## The band gap and effective electron mass of crystals of space group R3, as calculated

For 10 crystals of space group R3, I calculated the band gap and effective electron mass with PBE in GPAW 26.7.0, and the results are in the table below.

| crystal | band gap (eV) | electron mass (mₑ) |
|---|---|---|
| Li2PbTeO6 | 0.94 | 0.5 |
| HfCd2SnO6 | 1.52 | 0.3 |
| Li2ZrTeO6 | 2.58 | 0.8 |
| Sc3AlO6 | 4.36 | 2.5 |
| Li2SnTeO6 | 1.60 | 0.5 |
| Li2GeTeO6 | 1.61 | 0.5 |
| HfMn2SnO6 | 1.03 | 0.3 |
| Li2NbAsO6 | 2.65 | 1.0 |
| In3BiO6 | 1.75 | 0.9 |
| ScAlGa2Se6 | 0.66 | 0.1 |

Where the effective electron mass is larger, the band gap tends to be larger too. Compare Li2PbTeO6 with HfCd2SnO6. The effective electron mass of Li2PbTeO6 is larger (0.5 mₑ against 0.3 mₑ), and still its band gap of 0.94 eV is smaller than that of HfCd2SnO6, which is 1.52 eV. These results don't settle which of the crystals can be made. A few of them exist only on paper.